This data set holds 11 films with (11-20) faces with their electron affinity, ionisation energy and minimum direct gap, all calculated with PBEsol using the unnamed plane-wave code.

| crystal | crystal structure | film | electron affinity (eV) | ionisation energy (eV) | minimum direct gap (eV) |
|---|---|---|---|---|---|
| ScGa3C3(11-20) | P-6m2 | 6.9 Å | 3.5 | 3.8 | 0.50 |
| RbGaSbH(11-20) | P3m1 | 6.5 Å | 2.8 | 3.9 | 1.08 |
| MgZn2P2(11-20) | – | 8 Å, Zn at the surface | 3.7 | 4.6 | 0.90 |
| HgGeS(11-20) | – | 9 Å, Ge at the surface | 4.4 | 4.9 | 0.94 |
| CdSnSb2(11-20) | R3m | 4.6 Å | 4.3 | 4.9 | 0.81 |
| SiGe2Sn(11-20) | P3m1 | 6.2 Å, H-capped | 3.2 | 5.0 | 2.01 |
| In4As2PN(11-20) | R3m | 8.1 Å | 4.5 | 5.1 | 0.68 |
| ZnInAsSe(11-20) | R3m | 4.2 Å | 3.5 | 5.4 | 1.85 |
| Si(11-20) | P6_3/mmc | 3.8 Å, H-capped | 2.6 | 5.6 | 3.08 |
| ZnS(11-20) | R3m | 5.7 Å | 3.5 | 6.1 | 2.65 |
| GaInF6(11-20) | R-3 | 7.8 Å | 6.3 | 9.7 | 3.41 |

The ionisation energy ranged from 3.8 eV for ScGa3C3(11-20) to 9.7 eV for GaInF6(11-20). In most pairs of crystals, the one with the larger minimum direct gap also had the higher ionisation energy. An example that did not follow was RbGaSbH(11-20) against In4As2PN(11-20). The minimum direct gap was 1.08 eV for RbGaSbH(11-20) and 0.68 eV for In4As2PN(11-20), yet the ionisation energy of RbGaSbH(11-20) (3.9 eV) was lower than that of In4As2PN(11-20) (5.1 eV). The 3 crystals that contain indium averaged 6.7 eV in ionisation energy, while all other crystals averaged 4.8 eV.